Crystals that contain tin: longitudinal speed of sound, mean nearest-neighbour distance and shear modulus

Listed are 8 crystals that contain tin with their longitudinal speed of sound, mean nearest-neighbour distance and shear modulus, as calculated with MACE-MPA-0 in MACE.

<table>
<tr><th>crystal</th><th>longitudinal speed of sound (km/s)</th><th>mean nearest-neighbour distance (Å)</th><th>shear modulus (GPa)</th></tr>
<tr><td>Cd3Ni2Ag2Sn3 (Pm)</td><td>3.33</td><td>2.71</td><td>20</td></tr>
<tr><td>Cu2AuPdSn2 (P4/nmm)</td><td>3.40</td><td>2.69</td><td>23</td></tr>
<tr><td>Cu2AgPd3Sn2 (Pm)</td><td>3.76</td><td>2.75</td><td>29</td></tr>
<tr><td>NiPd5Sn8 (P1)</td><td>3.79</td><td>2.72</td><td>30</td></tr>
<tr><td>TiSn3O8 (C222)</td><td>6.18</td><td>2.02</td><td>50</td></tr>
<tr><td>Zr4Zn3SnO12 (Im-3)</td><td>6.70</td><td>2.12</td><td>64</td></tr>
<tr><td>BaHf2SnO6 (P4/mmm)</td><td>5.79</td><td>2.25</td><td>77</td></tr>
<tr><td>SiGe2SnO8 (P-1)</td><td>8.11</td><td>1.86</td><td>129</td></tr>
</table>

The mean nearest-neighbour distance and the longitudinal speed of sound largely run against each other: a larger mean nearest-neighbour distance usually comes with a lower longitudinal speed of sound. Against this tendency, Cu2AgPd3Sn2 has a larger mean nearest-neighbour distance than Cd3Ni2Ag2Sn3 (2.75 Å against 2.71 Å) and still a higher longitudinal speed of sound (3.76 km/s against 3.33 km/s). Cu2AgPd3Sn2 has the largest mean nearest-neighbour distance in the table, 2.75 Å. The smallest mean nearest-neighbour distance, 1.86 Å, belongs to SiGe2SnO8.